Using SIESTA 5.4.2, the density, bulk modulus and lattice parameter a of 15 crystals with the rock-salt structure were calculated with AM05. The results are set out in the table below.

```
crystal	density (g/cm³)	bulk modulus (GPa)	a (Å)
VC	6.0	325.14	4.1210
TaB	13.5	271.97	4.5548
SnAs	6.7	71.88	5.7659
YS	4.9	101.77	5.4672
CaO	3.4	112.64	4.7893
VN	6.3	338.02	4.0832
LaS	5.7	87.88	5.8366
TaGe	11.9	165.20	5.2065
InN	8.3	167.19	4.6806
CuH	7.7	158.41	3.8175
ZrN	7.4	270.34	4.5592
PbSe	8.1	49.85	6.1598
NaH	1.4	21.84	4.8452
NbN	8.4	335.27	4.3850
TaC	14.7	354.03	4.4349
```

No crystal in the table exceeds TaC in bulk modulus, which reaches 354.03 GPa there, and none falls below NaH, at 21.84 GPa. Crystals with a higher bulk modulus mostly have a smaller lattice parameter a. Compare TaB with CuH. The bulk modulus of TaB is 271.97 GPa, that of CuH 158.41 GPa, and yet the lattice parameter a of TaB (4.5548 Å) is larger than that of CuH (3.8175 Å). If we separate the 4 crystals that contain nitrogen from the rest, we find a mean bulk modulus of 277.70 GPa for them and of 156.42 GPa for the others.